Crystals of space group P6_3/mmc: mean nearest-neighbour distance, density and band gap

We calculated mean nearest-neighbour distance, density and band gap for 10 crystals of space group P6_3/mmc with PBEsol+D3, using GPAW 26.7.0. The table gives the results.

```
crystal   mean nearest-neighbour distance (Å)  density (g/cm³)  band gap (eV)
GaSe                                    2.441            5.189           0.82
Li3P                                    2.433            1.536           0.55
Li3As                                   2.498            2.608           0.49
CaCuP                                   2.521            4.297           0.00
SrAl2Bi2                                2.804            6.006           0.00
Li3Sb                                   2.646            3.177           0.35
Li3Bi                                   2.702            4.808           0.29
KCuP                                    2.608            3.395           0.00
C                                       1.532            3.561           3.03
InSe                                    2.627            5.718           0.38
```

- The mean nearest-neighbour distance ranges from 1.532 Å for C to 2.804 Å for SrAl2Bi2.
- Crystals with a larger mean nearest-neighbour distance mostly have a smaller band gap.
- An exception: the mean nearest-neighbour distance of Li3Sb is larger than that of CaCuP (2.646 Å against 2.521 Å), whereas its band gap is larger (0.35 eV against 0.00 eV).
- The mean nearest-neighbour distance is larger for Li3Bi (2.702 Å) than for KCuP (2.608 Å), but the band gap is larger for Li3Bi (0.29 eV) than for KCuP (0.00 eV), so this pair is another exception.

Band gaps calculated with PBEsol+D3 are usually smaller than measured ones.